Crystals of space group Cm: calculated density and longitudinal speed of sound

This table contains 14 crystals of space group Cm. Their density and longitudinal speed of sound were computed in LAMMPS with Stillinger-Weber.

| crystal | density (g/cm³) | longitudinal speed of sound (km/s) |
|---|---|---|
| ZnCdHg4Se6 | 7.422 | 3.371 |
| ZnCd3Te2SeS | 5.594 | 3.980 |
| ZnCd4Te2Se2S | 5.639 | 3.954 |
| Zn5CdTe3Se3 | 5.556 | 4.347 |
| Cd3HgTeSe2S | 6.235 | 3.745 |
| Zn4HgSe2S3 | 5.415 | 4.598 |
| ZnHg3Se4 | 7.641 | 3.310 |
| ZnCd5Te3Se3 | 5.795 | 3.821 |
| Zn5SeS4 | 4.322 | 5.274 |
| Zn2Hg3Se2S3 | 6.827 | 3.744 |
| ZnCdHg4Te3Se3 | 7.417 | 3.188 |
| Zn4Cd2Te3S3 | 5.232 | 4.607 |
| Cd4HgTeSe4 | 6.274 | 3.669 |
| ZnCd2Te3 | 5.819 | 3.563 |

A tendency is seen for the longitudinal speed of sound to fall as the density rises: a higher density mostly goes with a lower longitudinal speed of sound. This tendency is not followed by Zn2Hg3Se2S3 and ZnCd2Te3. Although Zn2Hg3Se2S3 has the higher density (6.827 g/cm³, compared with 5.819 g/cm³ for ZnCd2Te3), its longitudinal speed of sound of 3.744 km/s is higher than the 3.563 km/s of ZnCd2Te3.